This step of the workflow collects the minimum optical phonon frequency, minimum direct gap and mean nearest-neighbour distance of 13 crystals of three elements, each calculated with HISS using the unnamed plane-wave code.

| crystal | min. optical phonon at Γ (cm⁻¹) | minimum direct gap (eV) | mean nearest-neighbour distance (Å) |
|---|---|---|---|
| Sr2SiO4 (I4/mmm) | 152.68 | 7.06 | 2.02 |
| ScGaO3 (R-3c) | -253.86 | 6.65 | 1.96 |
| LaCuO2 (P6_3/mmc) | 33.39 | 4.48 | 1.96 |
| CdGeP2 (I-42d) | 72.94 | 2.25 | 2.38 |
| Mg4TeSe3 (Pm-3m) | 62.32 | 2.44 | 2.80 |
| LuGaO3 (R-3c) | -142.70 | 6.91 | 1.99 |
| CsPbBr3 (Pnma) | 17.84 | 4.17 | 3.10 |
| Ba2GeO4 (I4/mmm) | 107.83 | 5.74 | 2.13 |
| AgInTe2 (I-42d) | 34.37 | 1.39 | 2.79 |
| GePbP2 (I-42d) | 48.96 | 0.60 | 2.47 |
| LaAgO2 (R-3m) | 87.03 | 4.70 | 2.14 |
| BaSr3O4 (Pm-3m) | 95.80 | 4.57 | 2.62 |
| YGaO3 (R-3c) | -114.54 | 7.27 | 2.00 |

As a general tendency, the mean nearest-neighbour distance and the minimum direct gap move in opposite directions: crystals whose mean nearest-neighbour distance is larger usually have a smaller minimum direct gap. GePbP2 and CsPbBr3 are one counterexample. The mean nearest-neighbour distance of CsPbBr3 (3.10 Å) is larger than that of GePbP2 (2.47 Å), but the minimum direct gap of CsPbBr3 (4.17 eV) is larger than that of GePbP2 (0.60 eV). In the phonon table, a negative frequency stands for an imaginary one. An imaginary frequency means that the structure is not stable in this form.